On the bulk modulus and mean nearest-neighbour distance of crystals with the rock-salt structure

The following table holds the bulk modulus and mean nearest-neighbour distance of 12 crystals with the rock-salt structure. Each value was obtained from a PBEsol calculation in VASP 6.6.1.

```
crystal  bulk modulus (GPa)  mean nearest-neighbour distance (Å)
CeS                     100                                 2.80
NbP                     186                                 2.51
LaO                     141                                 2.55
InSe                     60                                 2.90
GaTe                     56                                 2.90
HfB                     183                                 2.40
SnTe                     47                                 3.15
LaSe                     78                                 3.01
HoN                     176                                 2.41
SnO                     106                                 2.52
LaS                      90                                 2.90
ZrSi                    121                                 2.67
```

On the whole, the crystals with the larger mean nearest-neighbour distance are those with the lower bulk modulus. Compare LaSe with GaTe. The mean nearest-neighbour distance is 3.01 Å for LaSe and 2.90 Å for GaTe. The bulk modulus, however, is 78 GPa for LaSe and 56 GPa for GaTe, so it is higher for LaSe. At 186 GPa, the bulk modulus of NbP is the highest in the table. At the other end stands SnTe, with 47 GPa. The series LaO 141 GPa, LaS 90 GPa, LaSe 78 GPa replaces one element by its heavier homologues. Each replacement lowers the bulk modulus.